# The elastic constant C44, bulk modulus, Poisson's ratio and mean nearest-neighbour distance of crystals that contain carbon

This table covers 14 crystals that contain carbon. For each, the elastic constant C44, bulk modulus, Poisson's ratio and mean nearest-neighbour distance were computed with PET-OMat-S. UPET was used.

| crystal | structure | C44 (GPa) | bulk modulus (GPa) | Poisson's ratio | mean nearest-neighbour distance (Å) |
|---|---|---|---|---|---|
| HfVWC3 | P3m1 | 210 | 285.9 | 0.24 | 2.1707 |
| ZrWMoC2 | R3m | 103 | 218.5 | 0.28 | 2.1665 |
| SnC4 | R3m | 23 | 200.1 | 0.36 | 1.7952 |
| ZrHf2CN2 | I4/mmm | 135 | 241.1 | 0.23 | 2.2785 |
| Nb3CN2 | I4/mmm | 100 | 274.2 | 0.28 | 2.1738 |
| GePb4C3 | P-4m2 | 36 | 63.5 | 0.30 | 2.4011 |
| GaFe3C | Pm-3m | 94 | 200.4 | 0.26 | 2.0244 |
| TiTa5C6 | P-3m1 | 210 | 304.1 | 0.25 | 2.2247 |
| HfCrCN | R3m | 135 | 221.8 | 0.24 | 2.1579 |
| MnFeC2O6 | R-3 | 38 | 100.6 | 0.30 | 1.4796 |
| Zr3Hf2C5 | R-3m | 169 | 224.7 | 0.21 | 2.3384 |
| TaVC2 | R3m | 50 | 198.9 | 0.38 | 2.0029 |
| HfNbW2C3 | R3m | 45 | 263.6 | 0.34 | 2.1731 |
| TiTa2C2 | R-3m | 120 | 236.1 | 0.26 | 2.1706 |

A tendency is seen between Poisson's ratio and elastic constant C44. Where the Poisson's ratio is higher, the elastic constant C44 is mostly lower. TiTa5C6 is an exception. Its Poisson's ratio is higher than that of ZrHf2CN2 (0.25 against 0.23). Yet its elastic constant C44, 210 GPa, is higher than that of ZrHf2CN2, 135 GPa. The same kind of deviation is also seen when TaVC2 is compared with GePb4C3. A higher Poisson's ratio is computed for TaVC2 (0.38 against 0.30). Even so, a higher elastic constant C44 is computed for TaVC2 (50 GPa) than for GePb4C3 (36 GPa).